The distance to the site's neighbours and density of states near the Fermi level given here for 15 point defects in crystals that contain oxygen are calculated values (LDA, SIESTA).

| crystal | crystal structure | defect | mean distance to neighbours (Å) | DOS within 0.4 eV of the Fermi level (states/eV per atom) |
|---|---|---|---|---|
| TiIrO4 | Cmmm | 12.5% N | 1.9491 | 0.29 |
| ZrTaPb2O6 | P4/mmm | 4.17% N | 2.0003 | 0.33 |
| LiTi2O4 | spinel | 6.25% B | 2.0503 | 0.18 |
| Ir3RuO8 | Cmmm | 6.25% F | 2.0527 | 0.44 |
| Li3Ti4O8 | C2/m | 25% Hf | 2.0730 | 0.24 |
| AlAgSb4O12 | P2/m | 12.5% Sn | 2.0751 | 0.14 |
| Ru3WO8 | R-3 | 12.5% F | 2.0763 | 0.55 |
| RuWO5 | Amm2 | 20% F | 2.0765 | 0.32 |
| CuSnO2 | – | 11.1% Sb, sheet | 2.1248 | 0.22 |
| Sr2ZrRuO6 | I4/m | 8.33% F | 2.1374 | 0.36 |
| BaFe2PbO6 | P4/mmm | 16.7% F | 2.1502 | 0.30 |
| CdSn5O6 | Pmm2 | N-doped, cell of 24 atoms | 2.1977 | 0.12 |
| SnO | P4/nmm | 25% In | 2.2433 | 0.17 |
| VClO | – | 12.5% Se, sheet | 2.3350 | 0.74 |
| Nb3S2O2 | Pm | 12.5% P | 2.4324 | 0.40 |

The data give no indication of a systematic dependence of the density of states near the Fermi level on the distance to the site's neighbours. VClO with 12.5% Se has the highest density of states near the Fermi level of all entries, 0.74 states/eV per atom, while N-doped CdSn5O6 has the lowest density of states near the Fermi level, 0.12 states/eV per atom.